# A table of band gaps for crystals of space group Cmcm

The following table collects band gaps for 13 crystals of space group Cmcm. These are calculated values, obtained with PBE using GPAW 26.7.0. The crystal structures were relaxed beforehand with rev-vdW-DF2, a different method from the one used for these values. Unlike the other columns, the mean atomic mass does not come from the calculations but from the formula of each crystal.

```
crystal	mean atomic mass (u)	band gap (eV)
GeS	52	0.405
TlI	166	2.042
SnTe	123	0.000
SnS	75	0.294
MoO3	36	0.000
Ge3SO6	35	2.752
Sn2O3	57	1.559
Si2O3	21	0.724
SnSe	99	0.203
PbS	120	1.045
Ge2O3	39	2.264
InI	121	1.230
Pb2O3	92	0.896
```

In this table the band gap and the mean atomic mass show no clear relation to each other. The 3 crystals that contain germanium have a mean band gap of 1.807 eV, while the others average 0.799 eV.